The 8 crystals that contain chlorine in the table below were treated with PBE0 in Quantum ESPRESSO 7.5, and their calculated minimum direct gaps are listed. The crystal structures used in these calculations had previously been relaxed with r2SCAN+D3(BJ). The column for mean atomic mass requires no calculation, since it is fixed by the formula of each crystal.

\begin{tabular}{lrr}
\hline
crystal & mean atomic mass (u) & minimum direct gap (eV) \\
\hline
LiCl (rock salt) & 21 & 8.7 \\
LiCl (zinc blende) & 21 & 8.2 \\
LiCl (I4/mmm) & 21 & 8.1 \\
LiCl (CsCl type) & 21 & 7.2 \\
Na2CdCl2F2 (P4/mmm) & 38 & 6.0 \\
Cs2CdCl2F2 (P4/mmm) & 70 & 6.0 \\
PCl2 (P-1) & 34 & 4.3 \\
TiCl2F2 (Cmmm) & 31 & 3.4 \\
\hline
\end{tabular}

Crystals with a larger minimum direct gap generally have a lower mean atomic mass. Cs2CdCl2F2 and TiCl2F2 depart from this pattern: with 6.0 eV against 3.4 eV, Cs2CdCl2F2 has the larger minimum direct gap, yet its mean atomic mass of 70 u is higher than the 31 u found for TiCl2F2.